### The density of states near the Fermi level and defect formation energy of nitrogen vacancies in crystals that contain nitrogen

The table lists 10 nitrogen vacancies in crystals that contain nitrogen with their density of states near the Fermi level and defect formation energy. All values were calculated with PBE in VASP 6.6.1.

```
crystal    crystal structure                                                               defect  DOS within 0.4 eV of the Fermi level (states/eV per atom)  defect formation energy (eV)
HfN                NiAs type  N vacancy, −3% biaxial strain in the (0001) plane, cell of 35 atoms                                                      0.305                         0.106
AlGa3AsN3               P3m1                            N vacancy (site 3 of 3), cell of 31 atoms                                                      0.194                         1.100
HfWN2                  P-6m2                   N vacancy (next to 2 Hf and 3 W), cell of 31 atoms                                                      0.425                         1.395
HfTi4N5                 C2/m                           N vacancy (next to 6 Ti), cell of 29 atoms                                                      0.440                         2.704
Zr3Ti2N5                R-3m                            N vacancy (site 1 of 3), cell of 39 atoms                                                      0.390                         2.716
Hf2TaNbN4               P3m1                  N vacancy (next to 3 Hf and 3 Ta), cell of 31 atoms                                                      0.310                         2.936
Ga4PN3                  P3m1                            N vacancy (site 2 of 3), cell of 31 atoms                                                      0.120                         2.954
HfTiN2                  Cmmm                            N vacancy (site 1 of 4), cell of 23 atoms                                                      0.434                         3.018
ZrHf4N5                 R-3m                            N vacancy (site 3 of 3), cell of 29 atoms                                                      0.324                         3.137
TaNbN2                  P31m                  N vacancy (next to 3 Nb and 2 Ta), cell of 35 atoms                                                      0.212                         3.173
```

In this table, the density of states near the Fermi level and the defect formation energy show no clear relation. The 3 crystals that contain titanium have a mean density of states near the Fermi level of 0.421 states/eV per atom. The others have a mean of 0.270 states/eV per atom.

The defect energies are for neutral defects. Atoms are exchanged with the pure elements.